The volume per atom, formation energy and density of crystals of three elements from calculation

The table lists the calculated volume per atom, formation energy and density of 7 crystals of three elements, obtained with LDA in GPAW 26.7.0. Mean atomic masses are obtained from the formulas alone and are not results of the calculations. With LDA, volumes usually come out slightly too small and densities slightly too high.

| crystal | volume per atom (Å³) | mean atomic mass (u) | formation energy (eV/atom) | density (g/cm³) |
|---|---|---|---|---|
| Al2BiP (R-3m) | 20.0 | 73.5 | -0.1257 | 6.09 |
| Ga2AsP (I-42d) | 21.2 | 61.3 | -0.3497 | 4.81 |
| LiBSe2 (P3m1) | 17.2 | 43.9 | -0.3104 | 4.25 |
| InAgS (Cmme) | 27.5 | 84.9 | 0.0264 | 5.12 |
| SrHfH6 (C2/m) | 8.2 | 34.0 | -0.5094 | 6.89 |
| Cs2SnCl6 (Fm-3m) | 27.6 | 66.4 | -1.7622 | 3.99 |
| InAlSb2 (F-43m) | 30.7 | 96.3 | -0.1143 | 5.22 |

Where the mean atomic mass is higher, the volume per atom is mostly larger as well. Against this tendency, Al2BiP has a higher mean atomic mass than Ga2AsP (73.5 u and 61.3 u) and still a smaller volume per atom (20.0 Å³ and 21.2 Å³).